Table of band gap and effective electron mass for crystals that contain yttrium

The table below gives the band gap and effective electron mass of 7 crystals that contain yttrium, calculated with LDA in SIESTA 5.4.2. The structures were not relaxed in these calculations but had been relaxed with PBE+D3(BJ) before. I should add that the mean atomic mass comes from the formula, not from the calculations.

| crystal | structure | mean atomic mass (u) | band gap (eV) | electron mass (mₑ) |
|---|---|---|---|---|
| KYTaInO6 | P4mm | 51.98 | 1.97 | 0.411 |
| YTaCl8 | P2 | 55.35 | 1.82 | 2.292 |
| LiYPCl | R3m | 40.57 | 1.78 | 0.758 |
| YTaBr2Cl6 | P1 | 64.24 | 1.44 | 1.943 |
| KYTaBiO6 | P4mm | 61.39 | 1.36 | 0.430 |
| YTaBr8 | P2 | 90.91 | 1.25 | 1.506 |
| YTaBr5Cl3 | P1 | 77.57 | 1.21 | 1.747 |

The mean atomic mass and the band gap tend to move in opposite directions: crystals with a higher mean atomic mass mostly show a smaller band gap. For KYTaInO6 and LiYPCl the tendency is reversed. The mean atomic mass is 51.98 u for KYTaInO6 and 40.57 u for LiYPCl, while the band gap is 1.97 eV and 1.78 eV, so that the band gap of KYTaInO6 is larger despite its higher mean atomic mass. I should add that these calculations say nothing about whether every one of these crystals can be made. Some are known only on paper.